Using VASP with HSEsol, we calculated the maximum gap near the Fermi level and maximum atomic spin moment of 7 point defects in crystals that contain bromine. The results are tabulated here. Before the present calculations, each structure was relaxed with PBE.

| crystal | crystal structure | defect | max. gap near the Fermi level (eV) | max. spin moment of an atom (μB) |
|---|---|---|---|---|
| RbBr | Immm | Ca-doped, +3% biaxial strain in the (110) plane, cell of 32 atoms | 4.688 | 0.0 |
| Cs3Sb2Br9 | P-3m1 | 25% Mg | 2.603 | 0.1 |
| ZnSnBr6 | – | Al-doped, sheet, cell of 32 atoms | 2.569 | 0.1 |
| CsK3Br4 | Im-3m | 25% Se | 2.198 | 0.5 |
| Zr2BrN2Cl | – | Bi-doped, sheet, cell of 24 atoms | 2.159 | 0.1 |
| CuHgSBr | Pmma | 12.5% Se | 0.877 | 0.2 |
| MoBr2O2 | – | 12.5% Cl, sheet | 0.772 | 0.6 |

A larger maximum gap near the Fermi level mostly goes with a smaller maximum atomic spin moment, though not in every case. For CsK3Br4 with 25% Se and Bi-doped Zr2BrN2Cl, the trend is reversed: 2.198 eV against 2.159 eV in maximum gap near the Fermi level, but 0.5 μB against 0.1 μB in maximum atomic spin moment, so the maximum atomic spin moment of CsK3Br4 with 25% Se is larger.

Despite similar maximum gaps near the Fermi level, 2.198 eV for CsK3Br4 with 25% Se and 2.159 eV for Bi-doped Zr2BrN2Cl, their maximum atomic spin moments differ clearly: 0.5 μB against 0.1 μB. Maximum gaps near the Fermi level range from 0.772 eV for MoBr2O2 with 12.5% Cl to 4.688 eV for Ca-doped RbBr.